For 15 crystals of space group P-4m2, we calculated the longitudinal speed of sound and volume per atom with MACE-MPA-0, using MACE 0.3.16. The results are collected in the following table. The mean atomic mass in the table is not a calculated result. It follows directly from the formula.

| crystal | longitudinal speed of sound (km/s) | mean atomic mass (u) | volume per atom (Å³) |
|---|---|---|---|
| CuHgTeS | 2.918 | 106 | 26.1 |
| CdSnAs2 | 3.428 | 95 | 29.6 |
| GaInSb2 | 3.678 | 107 | 32.9 |
| MgHgS2 | 3.949 | 72 | 25.1 |
| LiGa3As2Se2 | 4.050 | 65 | 23.8 |
| In3AgSe2N2 | 4.076 | 80 | 21.6 |
| MgCd3Cu8 | 4.093 | 72 | 14.8 |
| In2AsP | 4.341 | 84 | 28.1 |
| Sc2PdPtSb2 | 4.454 | 106 | 21.6 |
| NiPdPt2Si2 | 4.579 | 102 | 14.9 |
| Cu2SO | 4.689 | 44 | 13.9 |
| Ga2AsP | 5.357 | 61 | 22.2 |
| Li2MnCoP2 | 5.759 | 32 | 13.4 |
| TiCo3Rh3Mo | 6.266 | 79 | 13.2 |
| Al2AsP | 6.954 | 40 | 21.9 |

Al2AsP has the highest longitudinal speed of sound of all entries (6.954 km/s), while CuHgTeS has the lowest (2.918 km/s). In most cases, the crystal with the larger volume per atom has the lower longitudinal speed of sound. An exception: Ga2AsP has a volume per atom of 22.2 Å³ and MgCd3Cu8 one of 14.8 Å³, so the volume per atom of Ga2AsP is larger. Even so, the longitudinal speed of sound of Ga2AsP (5.357 km/s) is higher than that of MgCd3Cu8 (4.093 km/s). A further case that runs against the tendency: Al2AsP has a larger volume per atom than Cu2SO (21.9 Å³ and 13.9 Å³), and still its longitudinal speed of sound is higher, at 6.954 km/s compared with 4.689 km/s for Cu2SO. The volume per atom is almost equal for Sc2PdPtSb2 (21.6 Å³) and Al2AsP (21.9 Å³). Their longitudinal speed of sound differs clearly, with 4.454 km/s against 6.954 km/s.